## Calculated band gaps of crystals of four elements

For 15 crystals of four elements, the table gives the band gaps as calculated with LDA in PySCF 2.15.1. We take the structures from an earlier relaxation with rVV10. We take the mean atomic mass from the formula, not from the calculations.

```
crystal,structure,mean atomic mass (u),band gap (eV)
AlGa4InN6,Cmm2,42,0.70
InGeSb3S7,P3m1,65,0.47
WMoP2Cl2,P-6m2,69,0.00
ReMo3TeS7,P3m1,69,0.00
ReSnSeS3,P3m1,80,0.00
ReW3TeS7,P3m1,91,0.00
Ge4Sn4Te9S3,P1,100,0.26
GeSnI2Br2,P2/m,101,1.54
Re3WSe6S2,P3m1,107,0.00
WMo3Te4Se4,P3m1,108,0.39
YPbI2N,P-6m2,113,0.00
YPbPI2,P-6m2,116,0.55
YPbAsI2,P-6m2,125,0.62
WMoBi2Cl2,P-6m2,128,0.00
YPbSbI2,P-6m2,134,0.41
```

The steps down the group in YPbPI2 0.55 eV, YPbAsI2 0.62 eV, YPbSbI2 0.41 eV do not move the band gap in one direction throughout. The mean atomic mass does not follow the band gap in any clear way here. The 3 crystals that contain germanium have a mean band gap of 0.76 eV, the others one of 0.22 eV.